**Fermi velocity and density of states near the Fermi level of crystals that contain platinum**

Using CP2K with PBE, we obtained the Fermi velocity and density of states near the Fermi level of 13 crystals that contain platinum, listed below. Before the calculations, the structures were relaxed using PBEsol. The mean atomic mass is set by the formula, not by the calculations.

```
crystal               mean atomic mass (u)  mean Fermi velocity (×10⁵ m/s)  DOS within 0.2 eV of the Fermi level (states/eV per atom)
Co2CuPt (Pmmm)                        94.1                             2.9                                                      1.027
TiAlCoPt (P4mm)                       82.2                             2.9                                                      0.842
PdPt3 (Pmmm)                         172.9                             3.1                                                      1.792
NiPtRu2 (C2/m)                       114.0                             3.1                                                      1.421
Co2PtIr (C2/m)                       126.3                             3.2                                                      1.182
Fe3Pt (R-3m)                          90.7                             3.5                                                      0.784
GaPt3 (Cu3Au type)                   163.7                             3.5                                                      0.597
PtMo (Pmma)                          145.5                             3.8                                                      0.697
AlNiCuPt (P4mm)                       86.1                             4.5                                                      0.494
FePt (P4/mmm)                        125.5                             5.3                                                      0.618
PtIrW2 (Pmm2)                        188.7                             5.6                                                      0.467
Al2CuPt (P-3m1)                       78.1                             8.7                                                      0.394
Ga2Pt (antifluorite)                 111.5                            10.6                                                      0.382
```

The Fermi velocity and the density of states near the Fermi level broadly move in opposite directions: where the Fermi velocity is higher, the density of states near the Fermi level is mostly lower. The trend does not hold for PdPt3 and Co2CuPt. Although PdPt3 has the higher Fermi velocity (3.1 ×10⁵ m/s versus 2.9 ×10⁵ m/s), its density of states near the Fermi level of 1.792 states/eV per atom is higher than the 1.027 states/eV per atom of Co2CuPt. We see the same departure for NiPtRu2 compared with TiAlCoPt. The Fermi velocity is higher for NiPtRu2 (3.1 ×10⁵ m/s against 2.9 ×10⁵ m/s), yet the density of states near the Fermi level is higher for NiPtRu2 (1.421 states/eV per atom against 0.842 states/eV per atom). The mean Fermi velocity comes to 3.0 ×10⁵ m/s across the 3 crystals that contain cobalt, and to 5.2 ×10⁵ m/s across the others.